The table below lists the formation energy and density of states near the Fermi level of 13 crystals that contain silver, calculated with PBE in the unnamed plane-wave code.

```
crystal	formation energy (eV/atom)	DOS within 0.2 eV of the Fermi level (states/eV per atom)
GaAgTeSe (P4/mmm)	-0.161	0.4
La2MgTlAg4 (P4/mmm)	-0.277	0.7
Al3Cu4AgPt2 (Cm)	-0.340	0.4
AgAu2Sb2 (I4/mmm)	0.168	0.5
Zn3Ga2Ag3 (Pmm2)	-0.014	0.2
Ag3AuSn4 (C2/m)	-0.037	0.4
CoAgGe2 (Pmn2_1)	0.077	0.5
La2MgInAg4 (P4/mmm)	-0.323	0.7
KYAg8 (C2/m)	-0.006	0.3
SrAg2Hg (Cmcm)	-0.298	0.4
NiAgW2 (Pmmm)	0.465	1.0
Zn3Ag3Si2 (Pmm2)	0.182	0.4
AgSe (zinc blende)	0.081	0.9
```

Of all entries, NiAgW2 has the highest formation energy and Al3Cu4AgPt2 the lowest formation energy, at 0.465 eV/atom and −0.340 eV/atom respectively. No clear relation between density of states near the Fermi level and formation energy is apparent in this table.